The table contains 8 sheets that contain boron together with their minimum direct gap and ionisation energy, which were calculated with rev-vdW-DF2 in VASP 6.6.1.

```
crystal	form	minimum direct gap (eV)	ionisation energy (eV)
BSb	single layer	0.4	4.67
B3P2N	2 layers	0.4	4.66
B2AsN	single layer	1.2	5.33
BAs	single layer	0.8	5.06
B2O3	single layer	5.9	7.28
InB2N3	2 layers	2.5	5.66
BP	parallel, B over B	0.3	4.98
BN	turned 180°, B over a hollow	4.4	5.82
```

B2O3 came out with the largest minimum direct gap, 5.9 eV, and BP with the smallest minimum direct gap, 0.3 eV. Crystals with a higher ionisation energy tended to have a larger minimum direct gap as well. An exception to this was BP: its ionisation energy (4.98 eV) was higher than that of B3P2N (4.66 eV), but its minimum direct gap (0.3 eV) was smaller than that of B3P2N (0.4 eV).